Crystals that contain tellurium and their calculated minimum optical phonon frequency, transverse speed of sound and Young's modulus

Using MACE with MACE-MPA-0, we computed the minimum optical phonon frequency, transverse speed of sound and Young's modulus of 13 crystals that contain tellurium, and the table reports the results.

```
crystal,structure,min. optical phonon at Γ (cm⁻¹),transverse speed of sound (km/s),Young's modulus (GPa)
MoTe3O12,Im-3m,-171,4.4,242
Al2TeS,P4/mmm,-205,2.5,67
ZnBeTe2,P3m1,55,2.3,68
Zn4TeSe3,P-43m,55,2.1,62
Al3Te4,Fd-3m,48,2.1,56
Mn2TeSe,P-6m2,101,2.0,61
Sr3GeTe,P3m1,51,1.7,30
Cd6TeSe3S2,P3m1,20,1.6,36
LaTlTe2,R-3m,34,1.6,39
Cd3Hg2Te3Se2,R3m,19,1.4,35
Hg4Te2SeS,R3m,20,1.4,38
GeSb2Te2Se2,R-3m,18,1.4,31
PdPtTe2,P-3m1,38,1.3,51
```

- The values of the minimum optical phonon frequency span a range between Al2TeS, at -205 cm⁻¹, and Mn2TeSe, at 101 cm⁻¹.
- For these crystals, knowing the minimum optical phonon frequency says little about the Young's modulus.
- A mean minimum optical phonon frequency of -55 cm⁻¹ is found for the 3 crystals that contain sulfur, compared with 25 cm⁻¹ for the rest.

Where a phonon frequency in the table is negative, it should be read as an imaginary frequency. This means that the structure is not stable in the form considered.